This brief covers 11 films that contain rhodium. Their net spin moment per atom and density of states near the Fermi level, as listed in the table, were calculated with PBEsol in FLEUR. The structures used here are those obtained from an earlier relaxation with PBE.

| crystal | crystal structure | film | net moment per atom (μB) | DOS within 0.2 eV of the Fermi level (states/eV per atom) |
|---|---|---|---|---|
| FeRh(110) | – | 11 Å, Fe at the surface | 2.122 | 0.866 |
| Mg2Fe3Rh5(110) | – | 11 Å, Mg at the surface | 1.351 | 0.644 |
| CoRh(11-20) | WC type | 9.3 Å | 1.336 | 1.320 |
| In2Fe3Rh5(110) | – | 11 Å, In at the surface | 1.309 | 0.689 |
| Zr2Fe3Rh5(110) | – | 11 Å, Zr at the surface | 1.173 | 1.026 |
| CoRh2(11-20) | – | 8 Å, Co at the surface | 1.067 | 1.895 |
| NiPdRh(0001) | – | 14 Å, Ni at the surface | 0.554 | 2.042 |
| NiPtRh(0001) | – | 14 Å, Ni at the surface | 0.522 | 2.005 |
| PtRh(111) | – | 9 Å, Rh at the surface | 0.429 | 2.079 |
| NiRh2(001) | – | 12 Å, Ni at the surface | 0.335 | 1.673 |
| PdPtRh(0001) | – | 14 Å, Pt at the surface | 0.000 | 2.028 |

Among the crystals listed, FeRh(110) has the largest net spin moment per atom (2.122 μB) and PdPtRh(0001) the smallest (0.000 μB). In general, the net spin moment per atom is smaller where the density of states near the Fermi level is higher, although the trend is not strict. The tendency does not hold for NiPdRh(0001) and NiRh2(001). Although NiPdRh(0001) has a higher density of states near the Fermi level (2.042 states/eV per atom, against 1.673 states/eV per atom for NiRh2(001)), its net spin moment per atom of 0.554 μB is larger than the 0.335 μB of NiRh2(001). The 4 crystals that contain iron have a mean net spin moment per atom of 1.489 μB, compared with 0.606 μB for the rest.